**The maximum atomic spin moment, distance to the site's neighbours and change in volume per atom of chromium-doped crystals**

We look at 12 chromium-doped crystals in this table. The columns hold the maximum atomic spin moment, distance to the site's neighbours and change in volume per atom. Every value was calculated with the unnamed plane-wave code using PBEsol.

```
crystal    crystal structure                      defect  max. spin moment of an atom (μB)  mean distance to neighbours (Å)  change in volume (%)
GaCuSe2                I-42d  Cr-doped, cell of 32 atoms                             3.733                            2.484                 1.363
FeCo               CsCl type  Cr-doped, cell of 32 atoms                             2.754                            2.439                 0.263
Cu2ZnSnS4                I-4  Cr-doped, cell of 32 atoms                             3.134                            2.319                 0.181
MnPd               CsCl type  Cr-doped, cell of 32 atoms                             3.866                            2.661                 0.103
Fe2CoNi5                Pmmm  Cr-doped, cell of 32 atoms                             2.814                            2.466                 0.034
NiMoO4                  P2/c  Cr-doped, cell of 24 atoms                             2.325                            1.951                -0.074
GaP              zinc blende  Cr-doped, cell of 54 atoms                             2.580                            2.309                -0.182
Mn3Cd2Te5                R3m  Cr-doped, cell of 30 atoms                             4.295                            2.707                -0.590
Ti                       hcp  Cr-doped, cell of 36 atoms                             2.299                            2.833                -0.711
WN                   WC type  Cr-doped, cell of 36 atoms                             1.765                            2.194                -0.724
PbTiO3                  P4mm  Cr-doped, cell of 40 atoms                             1.560                            1.889                -1.718
SnO2                P4_2/mnm  Cr-doped, cell of 24 atoms                             1.768                            1.940                -2.892
```

The distance to the site's neighbours and the maximum atomic spin moment tend to rise together in this table. A crystal with a larger distance to the site's neighbours will most often have a larger maximum atomic spin moment. A few may break the pattern. Not every pair follows the trend. For Cr-doped Ti the distance to the site's neighbours is 2.833 Å and the maximum atomic spin moment is 2.299 μB. For Cr-doped Cu2ZnSnS4 they are 2.319 Å and 3.134 μB. So Cr-doped Ti has the larger distance to the site's neighbours, but its maximum atomic spin moment is smaller. In this set, Cr-doped Ti has the largest distance to the site's neighbours: 2.833 Å. Cr-doped PbTiO3 lies at the other end, with 1.889 Å. Compare two groups. Group one: the 3 crystals that contain oxygen, with a mean distance to the site's neighbours of 1.927 Å. Group two: the rest, with 2.490 Å.